Listed here are 9 crystals that contain potassium with their mean nearest-neighbour distance, minimum direct gap and density. These are calculated values, obtained with r2SCAN in VASP 6.6.1, not measurements. The mean atomic mass is given from the formula of each crystal. No calculation of the structure enters it. Not all crystals in this list are known to be makeable, and calculations like these cannot settle that. Some exist only on paper.

| crystal | mean nearest-neighbour distance (Å) | mean atomic mass (u) | minimum direct gap (eV) | density (g/cm³) |
|---|---|---|---|---|
| KSn2I5 (I4/mcm) | 3.107 | 113.9 | 1.9 | 4.7 |
| KCaI3 (cubic perovskite) | 3.328 | 92.0 | 4.2 | 3.3 |
| K2YAgBr6 (Fm-3m) | 3.007 | 75.4 | 4.1 | 3.6 |
| KBaZrNbO6 (F-43m) | 2.192 | 45.7 | 2.8 | 5.5 |
| KTi2BiO6 (I-42m) | 2.083 | 44.0 | 2.5 | 6.2 |
| KCoO2 (R-3m) | 2.117 | 32.5 | 1.9 | 4.9 |
| K2ZnF4 (I4/mmm) | 2.191 | 31.4 | 6.5 | 3.4 |
| KAlGeO4 (P31c) | 1.913 | 29.0 | 4.5 | 3.1 |
| K3SiF7 (P4/mbm) | 2.059 | 25.3 | 7.1 | 2.9 |

Of the crystals listed, KTi2BiO6 has the highest density, at 6.2 g/cm³, and K3SiF7 has the lowest density, at 2.9 g/cm³. Broadly, the density moves against the minimum direct gap: a larger minimum direct gap mostly goes with a lower density. Compare KBaZrNbO6 with KSn2I5: the minimum direct gap of KBaZrNbO6 is larger (2.8 eV against 1.9 eV), while its density is higher (5.5 g/cm³ against 4.7 g/cm³). This runs against the tendency. Averaged over the 4 crystals that contain oxygen, the density is 4.9 g/cm³, compared with 3.6 g/cm³ for the rest.